This page collects the calculated formation energy, mean nearest-neighbour distance, density and band gap of 9 crystals that contain bromine, obtained with PBEsol in VASP.

```
crystal       structure  formation energy (eV/atom)  mean nearest-neighbour distance (Å)  density (g/cm³)  band gap (eV)
CsRbGa2BrCl5       Imm2                     -1.4190                               2.6919             3.62          1.115
K2OsBr2Cl4         Imm2                     -1.1349                               2.6147             3.93          0.000
K3Ru2Br10O       I4/mmm                     -1.0222                               2.5386             4.06          0.000
SrCaAsBr         P4/mmm                     -1.5432                               3.0333             4.12          0.000
In2BrCl            R-3m                     -0.7120                               3.1636             4.42          0.890
Cs2TeI3Br3          R3m                     -1.1360                               3.0647             4.67          1.573
Cu3BrCl2         I4/mmm                     -0.2326                               2.4544             5.69          0.276
Cu2BrN            P-6m2                      0.6099                               2.0119             5.79          0.000
PdPtBr4              Pc                     -0.4076                               2.4330             6.44          0.985
```

Where the formation energy is higher, the density is usually higher too. One exception is K2OsBr2Cl4 compared with SrCaAsBr: a higher formation energy (-1.1349 eV/atom against -1.5432 eV/atom), but a lower density (3.93 g/cm³ against 4.12 g/cm³). PdPtBr4 has the highest density in the table, 6.44 g/cm³, and CsRbGa2BrCl5 the lowest density, 3.62 g/cm³.